Calculated work function, surface energy and mean nearest-neighbour distance of films with (111) faces

Here you will find 14 films with (111) faces with their work function, surface energy and mean nearest-neighbour distance, each value calculated using PBE as implemented in VASP.

| crystal | crystal structure | film | work function (eV) | surface energy (J/m²) | mean nearest-neighbour distance (Å) |
|---|---|---|---|---|---|
| W(111) | bcc | 14.6 Å | 4.220 | 3.5 | 2.6351 |
| Mo(111) | bcc | 6.3 Å | 3.914 | 3.1 | 2.6214 |
| ZrIr3(111) | Cu3Au type | 9.2 Å | 4.736 | 2.4 | 2.7496 |
| Ir2P(111) | antifluorite | 9.7 Å | 4.951 | 1.8 | 2.3965 |
| GaNi3(111) | Cu3Au type | 8.3 Å | 4.782 | 1.6 | 2.4919 |
| Cu3Pt(111) | Cu3Au type | 4.3 Å | 5.047 | 1.4 | 2.5738 |
| Pd3Sn(111) | Cu3Au type | 11.7 Å | 4.689 | 1.1 | 2.8264 |
| Al2Pd(111) | antifluorite | 17.2 Å | 4.069 | 1.1 | 2.5418 |
| NiSi2(111) | fluorite | 15.7 Å | 4.603 | 1.0 | 2.3393 |
| YIn3(111) | Cu3Au type | 8.1 Å | 3.876 | 0.7 | 3.2172 |
| NiAs2(111) | fluorite | 10.2 Å | 4.751 | 0.6 | 2.5108 |
| InAg3(111) | Cu3Au type | 4.9 Å | 4.186 | 0.6 | 2.9906 |
| LaBi3(111) | Cu3Au type | 5.8 Å | 3.792 | 0.4 | 3.3951 |
| Sn(111) | fcc | 8.4 Å | 3.620 | 0.3 | 3.2085 |

Looking down the table, you will see that a smaller mean nearest-neighbour distance mostly comes with a larger work function, although not in every case. Cu3Pt(111) runs against this trend. Its work function is larger than that of NiSi2(111) (5.047 eV against 4.603 eV), yet its mean nearest-neighbour distance is larger (2.5738 Å against 2.3393 Å).

The same kind of exception appears for ZrIr3(111) and Al2Pd(111). The work function of ZrIr3(111) is larger (4.736 eV against 4.069 eV for Al2Pd(111)), and still its mean nearest-neighbour distance is larger, with 2.7496 Å compared with 2.5418 Å. Averaged over the 3 crystals that contain nickel, the work function is 4.712 eV, compared with 4.282 eV for the rest. Mo(111) and YIn3(111) have nearly the same work function (3.914 eV and 3.876 eV), but their mean nearest-neighbour distances differ clearly: 2.6214 Å against 3.2172 Å.